## Density of states near the Fermi level and Fermi velocity computed for crystals that contain tin

This file covers 7 crystals that contain tin. Their density of states near the Fermi level and Fermi velocity are results of calculations with WC in FLEUR MaX-R8.1, not measured values. The crystal structures were relaxed beforehand with PBEsol. The column of mean atomic mass is computed from composition, not from the calculations.

| crystal | structure | mean atomic mass (u) | DOS within 0.2 eV of the Fermi level (states/eV per atom) | mean Fermi velocity (×10⁵ m/s) |
|---|---|---|---|---|
| LuPtSn2 | P4/mmm | 151.87 | 0.466 | 6.95 |
| Ag2AuSn | P3m1 | 132.85 | 0.304 | 11.03 |
| InAgSn | P3m1 | 113.80 | 0.426 | 9.77 |
| CoNiSn2 | P4/mmm | 88.76 | 0.667 | 3.77 |
| PdSnSb2 | R3m | 117.16 | 0.403 | 7.11 |
| Ni2CuSn | Heusler | 74.91 | 0.539 | 6.23 |
| InPtSn | half-Heusler | 142.87 | 0.314 | 10.53 |

As a tendency, the Fermi velocity is lower for crystals whose density of states near the Fermi level is higher. The tendency does not hold for InAgSn and PdSnSb2. Although the density of states near the Fermi level of InAgSn is higher (0.426 states/eV per atom compared with 0.403 states/eV per atom), its Fermi velocity, 9.77 ×10⁵ m/s, is higher than that of PdSnSb2, 7.11 ×10⁵ m/s. The Fermi velocity ranges from 3.77 ×10⁵ m/s for CoNiSn2 to 11.03 ×10⁵ m/s for Ag2AuSn.